## Density of states near the Fermi level, work function and mean nearest-neighbour distance in films with (001) faces from calculations

For 12 films with (001) faces, the density of states near the Fermi level, work function and mean nearest-neighbour distance were calculated with PBEsol. The calculations were done in VASP. The table shows the results.

| crystal | crystal structure | film | DOS within 0.2 eV of the Fermi level (states/eV per atom) | work function (eV) | mean nearest-neighbour distance (Å) |
|---|---|---|---|---|---|
| YSe(001) | rock salt | 14.2 Å | 0.44 | 2.77 | 2.80 |
| In(001) | I-43d | 5.6 Å | 0.48 | 4.01 | 3.03 |
| MgAg2(001) | – | 10 Å, Ag at the surface | 0.31 | 4.23 | 2.82 |
| Al(001) | – | 12 Å, Al at the surface | 0.44 | 4.29 | 2.83 |
| Al9Rh2(001) | – | 9 Å, Al at the surface | 0.39 | 4.44 | 2.47 |
| NiCu6(001) | – | 8 Å, Cu at the surface | 0.43 | 4.65 | 2.46 |
| Co2Si(001) | Pnma | 13.9 Å | 0.99 | 4.74 | 2.28 |
| Ga2Cu(001) | P4/mmm | 17.3 Å | 0.37 | 4.74 | 2.56 |
| AlAu2(001) | – | 9 Å, Au at the surface | 0.31 | 4.82 | 2.71 |
| MoP4(001) | C2/c | 8.1 Å | 0.37 | 4.84 | 2.22 |
| NiAs2(001) | Pnnm | 3.6 Å | 0.76 | 5.14 | 2.24 |
| Ir(001) | fcc | 15.3 Å | 1.06 | 5.67 | 2.67 |

Of all crystals in the table, In(001) has the largest mean nearest-neighbour distance, at 3.03 Å. MoP4(001) has the smallest mean nearest-neighbour distance, at 2.22 Å. The columns for mean nearest-neighbour distance and work function show a trend. The work function mostly decreases as the mean nearest-neighbour distance increases. The trend does not hold for Ir(001) and Co2Si(001). Ir(001) has a mean nearest-neighbour distance of 2.67 Å, while Co2Si(001) has 2.28 Å. However, Ir(001) has a work function of 5.67 eV, which is larger than the 4.74 eV of Co2Si(001).